Density and volume per atom of elemental crystals

We ran PBE+D3(BJ) calculations in the unnamed plane-wave code on 13 elemental crystals, and what you see in the table are the resulting density and volume per atom.

| crystal | structure | density (g/cm³) | volume per atom (Å³) |
|---|---|---|---|
| Ba | bcc | 3.8 | 59.48 |
| I | Fmmm | 5.6 | 37.45 |
| Tl | bcc | 11.5 | 29.55 |
| N | P-1 | 1.0 | 23.38 |
| Cd | fcc | 8.7 | 21.43 |
| Au | fcc | 19.0 | 17.25 |
| Al | Amm2 | 2.8 | 15.85 |
| Al | fcc | 2.8 | 15.82 |
| Re | hcp | 21.1 | 14.66 |
| Cu | hcp | 9.3 | 11.32 |
| Cr | bcc | 7.7 | 11.23 |
| C | Fmmm | 2.2 | 8.92 |
| C | diamond | 3.5 | 5.62 |

Knowing the volume per atom of a crystal in this table doesn't really tell you much about its density. The density in g/cm³ is 1.6605 times the mean atomic mass in u, divided by the volume per atom in Å³. For density, the two ends are Re at 21.1 g/cm³ and N at 1.0 g/cm³.